SevenNet 0.13.0 calculations at the SevenNet-0 level provide the volumes per atom listed here for 11 crystals of space group Pa-3. Unlike the other columns, the mean atomic mass comes directly from the formula.

| crystal | mean atomic mass (u) | volume per atom (Å³) |
|---|---|---|
| PtBi2 | 204 | 26.6 |
| PtSb2 | 146 | 23.6 |
| RuTe2 | 119 | 22.6 |
| PtAs2 | 115 | 18.5 |
| CaTe2 | 98 | 36.3 |
| PtP2 | 86 | 15.9 |
| CoSe2 | 72 | 16.7 |
| NiAs2 | 70 | 16.2 |
| RuS2 | 55 | 15.1 |
| MnS2 | 40 | 14.0 |
| MgF2 | 21 | 10.4 |

The table shows a tendency for a higher mean atomic mass to go along with a larger volume per atom. One exception is PtSb2: its mean atomic mass is higher than that of CaTe2 (146 u against 98 u), yet its volume per atom is smaller (23.6 Å³ against 36.3 Å³). Volume per atom ranges from 10.4 Å³ for MgF2 to 36.3 Å³ for CaTe2. The series PtP2 15.9 Å³, PtAs2 18.5 Å³, PtSb2 23.6 Å³, PtBi2 26.6 Å³ changes one element down a group, and each step raises the volume per atom.